The table lists the maximum shift of a host atom and outward shift of the neighbours of 11 point defects in crystals that contain sulfur, calculated with SevenNet-l3i5+D3(BJ) in SevenNet.

| crystal | crystal structure | defect | max. shift of a host atom (Å) | mean outward shift of neighbours (Å) |
|---|---|---|---|---|
| WMo3S8 | Pmm2 | W-on-Mo antisite (site 1 of 3), cell of 24 atoms | 0.02 | 0.00 |
| W2Mo2Se7S | P3m1 | S-on-Se antisite (site 2 of 7), cell of 36 atoms | 0.04 | -0.03 |
| MoS2 | R3m | S vacancy (site 2 of 2), +1.5% biaxial strain in the (0001) plane, cell of 35 atoms | 0.07 | 0.06 |
| Hf2TiS6 | P-3m1 | Hf-on-Ti antisite, cell of 36 atoms | 0.08 | 0.08 |
| Mo4Se7S | P3m1 | Mo vacancy (site 1 of 4), cell of 35 atoms | 0.09 | -0.08 |
| WMoTe2S2 | P-6m2 | Te vacancy, cell of 23 atoms | 0.10 | 0.00 |
| Mo2SeS3 | P3m1 | Se-on-Mo antisite (next to 3 S and 3 Se), cell of 24 atoms | 0.20 | 0.13 |
| W3MoTe4S4 | P3m1 | S-on-W antisite (site 2 of 3), cell of 36 atoms | 0.30 | 0.11 |
| SnS2 | P6_3mc | S vacancy (site 1 of 2), cell of 23 atoms | 0.51 | -0.02 |
| AlGaAg2S4 | I-4 | Ag-on-S antisite, cell of 32 atoms | 0.84 | 0.19 |
| SiSnSe2S2 | Pm | S vacancy (next to 2 Si and 1 Sn), cell of 23 atoms | 1.68 | -0.07 |

There is no clear relation between the outward shift of the neighbours and the maximum shift of a host atom of these crystals. The outward shift of the neighbours is largest for the Ag-on-S antisite in AlGaAg2S4 (0.19 Å) and smallest for the Mo vacancy in Mo4Se7S (-0.08 Å).